### Work function and density of states near the Fermi level of films that contain sulfur

This table covers 17 films that contain sulfur. For each one it gives the work function and density of states near the Fermi level. We calculated these with r2SCAN, using VASP 6.6.1. The crystal structures were relaxed with PBE before these calculations.

| crystal | crystal structure | film | work function (eV) | DOS within 0.2 eV of the Fermi level (states/eV per atom) |
|---|---|---|---|---|
| TiS(11-20) | – | 8 Å, S at the surface | 3.66 | 0.666 |
| VNi2S2(10-11) | – | 8 Å, V at the surface | 3.76 | 0.578 |
| Ti5Se2S3(11-20) | – | 8 Å, Se at the surface | 3.89 | 0.339 |
| CoMo2S4(100) | C2/m | 11.3 Å | 3.91 | 0.538 |
| KNi2S2(101) | I4/mmm | 3.7 Å | 4.33 | 0.309 |
| Hf3W3S2O10(010) | – | 10 Å, S at the surface | 4.34 | 0.561 |
| GeBi2Te2S2(10-11) | R-3m | 3.5 Å | 4.42 | 0.277 |
| CeAsS(100) | P4/nmm | 3.9 Å | 4.60 | 0.455 |
| Ni3S2(10-11) | R32 | 12.2 Å | 4.68 | 0.521 |
| NiSbS(001) | P2_13 | 11.9 Å | 4.79 | 0.432 |
| PdSbS(001) | P2_13 | 9.4 Å | 4.91 | 0.426 |
| CoSbS(100) | Pmn2_1 | 9.1 Å | 4.92 | 0.569 |
| CuAsS(001) | Pnma | 10.9 Å | 5.01 | 0.430 |
| Nb3W3S2O10(100) | – | 11 Å, S at the surface | 5.04 | 0.501 |
| PtTeS(11-20) | P3m1 | 7.7 Å | 5.17 | 0.616 |
| NbPS(001) | Immm | 18.0 Å | 5.19 | 0.398 |
| NiS(10-10) | NiAs type | 9.0 Å | 5.52 | 0.703 |

We see no clear link between the density of states near the Fermi level and the work function here. Of all the crystals, NiS(10-10) has the highest density of states near the Fermi level (0.703 states/eV per atom). GeBi2Te2S2(10-11) has the lowest density of states near the Fermi level (0.277 states/eV per atom). The density of states near the Fermi level of VNi2S2(10-11) (0.578 states/eV per atom) is close to that of CoSbS(100) (0.569 states/eV per atom). The work function is not close, though. It is 3.76 eV for VNi2S2(10-11) and 4.92 eV for CoSbS(100).